For 7 crystals that contain cadmium, the refractive index, maximum zone-centre phonon frequency without LO shift and minimum direct gap were calculated with r2SCAN, using the unnamed plane-wave code. The values are collected below.

```
crystal            structure  long-wavelength refractive index  max. phonon at Γ, no LO shift (cm⁻¹)  minimum direct gap (eV)
RbCdF3      cubic perovskite                             1.517                                 421.5                     5.62
CdCO3                   R-3c                             1.769                                1403.8                     4.40
MgCdSe2                 P3m1                             2.272                                 274.6                     1.91
CdSbS2Br                C2/m                             2.693                                 324.9                     1.88
Mg2Zn3CdO6                Cm                             1.969                                 594.2                     1.62
CdS                     P3m1                             2.341                                 296.4                     1.56
Cd4SeS3                P-43m                             2.401                                 276.0                     1.38
```

No crystal here has a minimum direct gap above that of RbCdF3, which is 5.62 eV, and none has one below that of Cd4SeS3, which is 1.38 eV. Crystals with a higher refractive index mostly have a smaller minimum direct gap, though not in every case. Compare CdSbS2Br and CdS: the refractive index is 2.693 for CdSbS2Br and 2.341 for CdS, while the minimum direct gap is 1.88 eV and 1.56 eV. So here the higher refractive index goes with the larger minimum direct gap.